### Results for crystals that contain aluminium: Drude plasma energy, volume per atom and electron–phonon coupling constant

The table lists Drude plasma energy, volume per atom and electron–phonon coupling constant for 11 crystals that contain aluminium, calculated with r2SCAN in the unnamed code.

```json
[
  {"crystal": "AlCu3", "structure": "P4/mmm", "Drude plasma energy (eV)": 8.9, "volume per atom (Å³)": 12.080, "electron–phonon coupling λ": 0.3},
  {"crystal": "AlNiCu2", "structure": "P4/mmm", "Drude plasma energy (eV)": 6.5, "volume per atom (Å³)": 11.622, "electron–phonon coupling λ": 0.2},
  {"crystal": "Al2CoRu", "structure": "Heusler", "Drude plasma energy (eV)": 5.9, "volume per atom (Å³)": 12.325, "electron–phonon coupling λ": 0.1},
  {"crystal": "Al3NiRu2", "structure": "P-3m1", "Drude plasma energy (eV)": 5.2, "volume per atom (Å³)": 12.722, "electron–phonon coupling λ": 0.1},
  {"crystal": "Al3NiRu2", "structure": "Cmmm", "Drude plasma energy (eV)": 5.0, "volume per atom (Å³)": 12.785, "electron–phonon coupling λ": 0.1},
  {"crystal": "TiAlRu2", "structure": "Heusler", "Drude plasma energy (eV)": 4.8, "volume per atom (Å³)": 13.858, "electron–phonon coupling λ": 0.5},
  {"crystal": "TiTaAl4", "structure": "Amm2", "Drude plasma energy (eV)": 4.5, "volume per atom (Å³)": 15.783, "electron–phonon coupling λ": 0.3},
  {"crystal": "TiAlNi2", "structure": "Heusler", "Drude plasma energy (eV)": 4.4, "volume per atom (Å³)": 12.494, "electron–phonon coupling λ": 0.7},
  {"crystal": "Al2Mo", "structure": "P4/mmm", "Drude plasma energy (eV)": 3.9, "volume per atom (Å³)": 18.965, "electron–phonon coupling λ": 0.3},
  {"crystal": "Ti2Al", "structure": "P6_3/mmc", "Drude plasma energy (eV)": 3.2, "volume per atom (Å³)": 16.453, "electron–phonon coupling λ": 0.5},
  {"crystal": "LaAlSi", "structure": "P-6m2", "Drude plasma energy (eV)": 2.4, "volume per atom (Å³)": 23.125, "electron–phonon coupling λ": 0.2}
]
```

There is a tendency for the volume per atom to be smaller in crystals whose Drude plasma energy is higher. Al3NiRu2 (Cmmm) and TiAlNi2 go against this. The Drude plasma energy is 5.0 eV for Al3NiRu2 (Cmmm) and 4.4 eV for TiAlNi2, while the volume per atom is 12.785 Å³ for Al3NiRu2 (Cmmm) and 12.494 Å³ for TiAlNi2, so Al3NiRu2 (Cmmm) has the larger volume per atom despite its higher Drude plasma energy. For the Drude plasma energy, the two ends of the table are LaAlSi at 2.4 eV and AlCu3 at 8.9 eV.